We take 12 crystals of two elements and compare their maximum atomic spin moments, calculated with PW91 using GPAW 26.7.0. The atoms sit where a prior PBE relaxation put them. Unlike the other columns, the mean atomic mass is fixed by the formula rather than calculated.

| crystal | structure | mean atomic mass (u) | max. spin moment of an atom (μB) |
|---|---|---|---|
| MnPd | P4/mmm | 80.7 | 3.7 |
| FeO | rock salt | 35.9 | 3.5 |
| Mn3S4 | Fd-3m | 41.9 | 3.5 |
| MnSb | NiAs type | 88.3 | 3.1 |
| MnAs | NiAs type | 64.9 | 2.8 |
| Fe3Ni | Cu3Au type | 56.6 | 2.5 |
| Fe3Pd | C2/m | 68.5 | 2.3 |
| FeCo | WC type | 57.4 | 2.3 |
| MnFe3 | C2/m | 55.6 | 1.8 |
| MnMo | R-3m | 75.4 | 1.7 |
| VO2 | rutile | 27.6 | 1.0 |
| VPt3 | I4/mmm | 159.0 | 0.7 |

Looking at maximum atomic spin moment, the range runs from 0.7 μB for VPt3 up to 3.7 μB for MnPd. Knowing the maximum atomic spin moment here tells you little about the mean atomic mass.